# Crystals that contain sulfur and their Fermi velocities

For 15 crystals that contain sulfur, we calculated the Fermi velocities with PBE, running CP2K 2026.2. Here is what came out. All geometries come from an earlier relaxation with PBEsol. The mean atomic mass needs no calculation, since the formula fixes it.

\begin{tabular}{lrr}
\hline
crystal & mean atomic mass (u) & mean Fermi velocity (×10⁵ m/s) \\
\hline
AgSbS2 (Pmmm) & 73 & 5.4 \\
TiS (WC type) & 40 & 2.5 \\
Ga2TeS (R-3m) & 75 & 9.7 \\
CoPdSO (R3m) & 53 & 2.8 \\
ZnCoSO (P3m1) & 43 & 1.6 \\
In2TeS (R-3m) & 97 & 8.0 \\
TaNbCS (Imm2) & 79 & 3.3 \\
NiS (NiAs type) & 45 & 3.5 \\
MnCrTeS (P3m1) & 67 & 2.9 \\
LuS (rock salt) & 104 & 9.7 \\
Nb2GeS (Imm2) & 73 & 3.4 \\
NaVS2 (R-3m) & 35 & 0.8 \\
Ta2CS (R-3m) & 101 & 5.7 \\
BaHfS2 (R3m) & 95 & 1.9 \\
TiS (wurtzite) & 40 & 1.8 \\
\hline
\end{tabular}

On the whole, the mean atomic mass follows the Fermi velocity upward, although some crystals may not fit the trend. A case that breaks the pattern is NiS next to BaHfS2. Its Fermi velocity is higher, 3.5 ×10⁵ m/s compared with 1.9 ×10⁵ m/s, and still its mean atomic mass is lower, 45 u compared with 95 u. For the 3 crystals that contain tellurium, the Fermi velocity comes to 6.9 ×10⁵ m/s on average, against 3.5 ×10⁵ m/s for the remaining ones.